Calculated values of the static permittivity and lattice parameter a are reported for 12 crystals of space group Pm-3m. All calculations were performed with the unnamed code at the r2SCAN level.

```
crystal,static relative permittivity,a (Å)
ScAl3N4,34.3,4.19
Mg3ZnO4,12.3,4.22
NaLi3H4,22.2,4.27
SrCa3O4,18.2,4.90
Sr3CaO4,39.2,5.08
Li4BrCl3,18.1,5.22
Mg4TeSe3,26.4,5.61
Ag4BrCl3,12.0,5.61
CsRb3F4,7.3,5.75
Cs3RbF4,9.8,5.93
CsRb3H4,8.6,6.12
Cs3RbH4,9.8,6.30
```

The highest static permittivity is found for Sr3CaO4 (39.2), the lowest for CsRb3F4 (7.3). In most cases, the static permittivity is lower where the lattice parameter a is larger. An exception is provided by Mg4TeSe3 and Mg3ZnO4: Mg4TeSe3 has the larger lattice parameter a (5.61 Å against 4.22 Å), yet its static permittivity is higher (26.4 against 12.3). Another deviation is observed for Cs3RbH4 relative to CsRb3F4. The lattice parameter a of Cs3RbH4 is larger, at 6.30 Å compared with 5.75 Å, whereas its static permittivity is higher, at 9.8 compared with 7.3. A close match in lattice parameter a between ScAl3N4 (4.19 Å) and Mg3ZnO4 (4.22 Å) is not reflected in the static permittivity, which amounts to 34.3 and 12.3, respectively.